Below are the electronic permittivity and effective electron mass for 16 crystals that contain oxygen. All values were calculated with PBEsol using VASP.

```
crystal,structure,electronic relative permittivity,electron mass (mₑ)
Sc2SO2,P6_3/mmc,6.5,0.78
SbAsO4,I4_1/a,6.4,0.59
TiSiO4,P2_1/c,5.9,1.50
Mg2Pt3O8,R-3m,5.9,0.88
Hf2ZnGeO6,R3,5.7,0.69
SrLaInO4,I4mm,4.5,0.70
BaSrZrSnO6,Pmmm,4.5,0.40
ScTaSi2O8,I-4m2,4.4,1.65
ZrGe2SnO8,C222,4.3,0.38
ZrSi3O8,Cmmm,4.1,0.88
NaLiNb2O6,C2/c,4.0,3.78
MgZnO2,Pmc2_1,3.7,0.27
Ca6GeO8,Fm-3m,3.7,0.41
Y2Ge2O7,C2/m,3.5,0.45
CO2,C2/c,3.3,0.96
SiP2O7,P6_3/m,2.6,0.54
```

Comparing the electronic permittivity with the effective electron mass does not reveal any clear pattern here. NaLiNb2O6 has the largest effective electron mass in the table, 3.78 mₑ, and MgZnO2 the smallest, 0.27 mₑ.